Here we list 18 crystals that contain lutetium together with their mean nearest-neighbour distance and density. The values are results of PET-OMat-S calculations that we run in UPET 0.3.1. Unlike the other values, the mean atomic mass follows directly from the formula.

| crystal | structure | mean nearest-neighbour distance (Å) | density (g/cm³) | mean atomic mass (u) |
|---|---|---|---|---|
| LuOs2 | P6_3/mmc | 2.757 | 17.4 | 185.14 |
| LuIr3B2 | P6/mmm | 2.366 | 16.0 | 128.88 |
| LuAu | CsCl type | 3.053 | 14.1 | 185.97 |
| LuOs2Si2 | I4/mmm | 2.544 | 12.3 | 122.32 |
| LuPb2 | I4/mmm | 3.317 | 11.4 | 196.46 |
| Lu2O3 | C2/m | 2.182 | 10.2 | 79.59 |
| Lu3InC | Pm-3m | 2.588 | 9.9 | 130.35 |
| Lu2NiO4 | I4/mmm | 1.993 | 9.6 | 67.52 |
| Lu2PN | P4/mmm | 2.599 | 9.3 | 98.73 |
| LuYN2 | P4/mmm | 2.416 | 8.6 | 72.97 |
| LuTaS2 | P-6m2 | 2.542 | 8.3 | 105.01 |
| LuNi2Si2 | I4/mmm | 2.432 | 8.0 | 69.71 |
| LuScTa2O8 | P2 | 1.977 | 8.0 | 59.15 |
| LuFeTe3 | cubic perovskite | 2.787 | 7.5 | 122.72 |
| LuVO4 | I4_1/a | 1.849 | 6.9 | 48.32 |
| LuSc | WC type | 3.318 | 6.8 | 109.96 |
| LuMg | CsCl type | 3.228 | 6.4 | 99.64 |
| LiLu4AlS8 | F-43m | 2.454 | 5.1 | 70.73 |

The mean nearest-neighbour distance ranges from 1.849 Å for LuVO4 to 3.318 Å for LuSc. In most cases, a higher mean atomic mass goes together with a larger mean nearest-neighbour distance. One departure is seen for LuIr3B2, whose mean atomic mass of 128.88 u is higher than the 98.73 u of Lu2PN, while its mean nearest-neighbour distance of 2.366 Å is smaller than the 2.599 Å of Lu2PN. The tendency also fails for LuOs2 and LuSc. LuOs2 reaches a higher mean atomic mass than LuSc, 185.14 u against 109.96 u, and still ends up with a smaller mean nearest-neighbour distance: 2.757 Å compared with 3.318 Å.